# Calculated refractive index, band gap, birefringence and volume per atom for crystals that contain oxygen

The table lists refractive index, band gap, birefringence and volume per atom for 11 crystals that contain oxygen, calculated with r2SCAN in the unnamed plane-wave code.

| crystal | structure | long-wavelength refractive index | band gap (eV) | birefringence, extraordinary less ordinary index | volume per atom (Å³) |
|---|---|---|---|---|---|
| Ba2ZrPdO6 | Fm-3m | 2.535 | 1.463 | 0.00 | 13.738 |
| SrBi2O6 | P-31m | 2.013 | 1.774 | −0.32 | 16.028 |
| SrBiAsO6 | P312 | 1.954 | 2.206 | −0.32 | 14.233 |
| ZnO2 | Pa-3 | 1.947 | 2.882 | 0.00 | 9.641 |
| Ba2ScTaO6 | Fm-3m | 2.134 | 3.628 | 0.00 | 13.969 |
| LiNbO3 | R3c | 2.213 | 4.006 | −0.06 | 10.581 |
| InI3O9 | P6_3 | 1.885 | 4.085 | −0.12 | 16.302 |
| CaGeO3 | R-3 | 1.883 | 4.705 | −0.07 | 11.578 |
| CaZnC2O6 | R-3 | 1.704 | 4.796 | −0.20 | 10.702 |
| Ba3P2O8 | R-3m | 1.764 | 5.936 | −0.01 | 14.734 |
| HfSiO4 | I4_1/amd | 1.925 | 5.997 | 0.05 | 10.779 |

In most cases a larger band gap comes with a lower refractive index. LiNbO3 and SrBiAsO6 run against this: LiNbO3 has the larger band gap (4.006 eV against 2.206 eV), yet its refractive index is higher, 2.213 against 1.954.

The refractive index ranges from 1.704 for CaZnC2O6 to 2.535 for Ba2ZrPdO6. Crystals that contain barium, 3 in all, show a mean refractive index of 2.144. For the others the mean is 1.941.